For 11 point defects in crystals that contain potassium, the change in volume per atom and distance to the site's neighbours were calculated with PBE using VASP 6.6.1. The results are given in the table.

| crystal | crystal structure | defect | change in volume (%) | mean distance to neighbours (Å) |
|---|---|---|---|---|
| K2O | P-3 | N-doped, cell of 27 atoms | 3.765 | 3.12 |
| K2MgZnF6 | Fm-3m | Cs-doped, cell of 30 atoms | 2.342 | 2.97 |
| K5BrCl4 | R-3m | 6.67% Sr | 2.583 | 2.97 |
| KHgSb | P-6m2 | In-doped, cell of 24 atoms | 1.181 | 2.84 |
| KAgMo2C2 | P-6m2 | Pt-doped, cell of 24 atoms | -1.202 | 3.01 |
| KO3 | I4/mcm | Rb-doped, cell of 32 atoms | 2.209 | 3.00 |
| KTaO3 | P4/mmm | N-doped, −1% biaxial strain in the (001) plane, cell of 30 atoms | 0.192 | 2.01 |
| CsKScAgCl6 | F-43m | Hg-doped, cell of 40 atoms | 2.556 | 2.84 |
| K4I3Cl | Pm-3m | Te-doped, cell of 32 atoms | 1.546 | 3.77 |
| K2CdSiSe4 | I-4 | Bi-doped, cell of 32 atoms | 2.205 | 2.94 |
| K5Sr2As3 | I4/mmm | Se-doped, cell of 30 atoms | 0.577 | 3.76 |

Te-doped K4I3Cl has the largest distance to the site's neighbours of all entries, 3.77 Å, while N-doped KTaO3 has the smallest distance to the site's neighbours, 2.01 Å. No clear relation between the distance to the site's neighbours and the change in volume per atom is apparent in this table. Grouping the table by whether the crystals contain oxygen gives a mean distance to the site's neighbours of 2.71 Å for those 3 crystals and 3.14 Å for the others. A similar distance to the site's neighbours does not imply a similar change in volume per atom, as seen for Pt-doped KAgMo2C2 (3.01 Å, -1.202 %) and Rb-doped KO3 (3.00 Å, 2.209 %).